For 8 crystals of two elements I calculated the Fermi velocity, c-axis phonon-limited resistivity at 300 K, elastic constant C11 and electron–phonon coupling constant with r2SCAN, using the unnamed code, and collected the results below.

| crystal | mean Fermi velocity (×10⁵ m/s) | c-axis phonon-limited resistivity at 300 K (μΩ cm) | C11 (GPa) | electron–phonon coupling λ |
|---|---|---|---|---|
| ScSe (NiAs type) | 4.1 | 24.0 | 133.20 | 0.351 |
| TaAs2 (I4/mmm) | 9.3 | 17.1 | 268.79 | 0.967 |
| TaNi3 (I4/mmm) | 4.5 | 11.6 | 330.29 | 0.158 |
| YB2 (P6/mmm) | 6.5 | 15.6 | 367.69 | 0.413 |
| CuIr3 (P-6m2) | 4.2 | 22.6 | 554.18 | 0.531 |
| NbB2 (P6/mmm) | 8.5 | 9.9 | 610.39 | 0.801 |
| TaB2 (P6/mmm) | 9.1 | 11.7 | 622.84 | 1.115 |
| VB2 (P6/mmm) | 5.1 | 6.5 | 718.84 | 0.319 |

The highest elastic constant C11 belongs to VB2 (718.84 GPa), the lowest to ScSe (133.20 GPa). As a rule, though with exceptions, the c-axis phonon-limited resistivity at 300 K is lower where the elastic constant C11 is higher. CuIr3 and TaNi3 go against this. CuIr3 has the higher elastic constant C11 of the two (554.18 GPa against 330.29 GPa), yet its c-axis phonon-limited resistivity at 300 K is higher: 22.6 μΩ cm against 11.6 μΩ cm.